Listed here are 9 films that contain tellurium with their surface energy and work function. These are calculated values, obtained with PBE in VASP, not measurements.

```
crystal           crystal structure    film  surface energy (J/m²)  work function (eV)
ZrTe(11-20)                 WC type  11.4 Å                  1.046                 3.6
BiSbTe3(100)                   Immm   4.6 Å                  0.128                 3.7
NbTe4(110)                   P4/mcc  14.0 Å                  0.162                 4.0
Sn3Te2Se(11-20)               P-3m1   6.7 Å                  0.400                 4.2
Au2Ge2Te5(11-20)              P-3m1   4.2 Å                  0.184                 4.5
PtTe2(11-20)              CdI2 type  10.1 Å                  0.654                 4.8
Pt3Te4(10-11)                  R-3m  10.3 Å                  0.685                 4.8
Hg3TeSe2(010)                  Imm2  20.4 Å                  0.147                 5.2
PtTeSe(11-20)                  P3m1   5.9 Å                  0.674                 5.2
```

A mean work function of 4.9 eV is found for the 3 crystals that contain platinum, against 4.2 eV for all other crystals in the table. For these crystals the work function and the surface energy appear unrelated, at least in any way that is clear from the table.